## A table of elastic constant C33 and shear modulus for crystals that contain nitrogen

Here we look at 6 crystals that contain nitrogen. For each one, PET-OMAD-S calculations in UPET 0.3.1 gave the elastic constant C33 and shear modulus shown in the table.

| crystal | structure | C33 (GPa) | shear modulus (GPa) |
|---|---|---|---|
| ZrNb2Mo3N6 | P3m1 | 637.6 | 175.9 |
| Ta2NbN3 | P-6 | 602.7 | 167.6 |
| Ti2Nb2CN3 | P4mm | 597.9 | 160.1 |
| HfN | NiAs type | 485.2 | 152.7 |
| YSc3InN5 | R3m | 362.1 | 122.8 |
| YScInN3 | P3m1 | 324.9 | 98.1 |

Every crystal holds the same rank in shear modulus as in elastic constant C33. ZrNb2Mo3N6 has the highest shear modulus, 175.9 GPa, and YScInN3 the lowest, 98.1 GPa. Mean shear modulus: 167.9 GPa for the 3 crystals that contain niobium, 124.5 GPa for all others.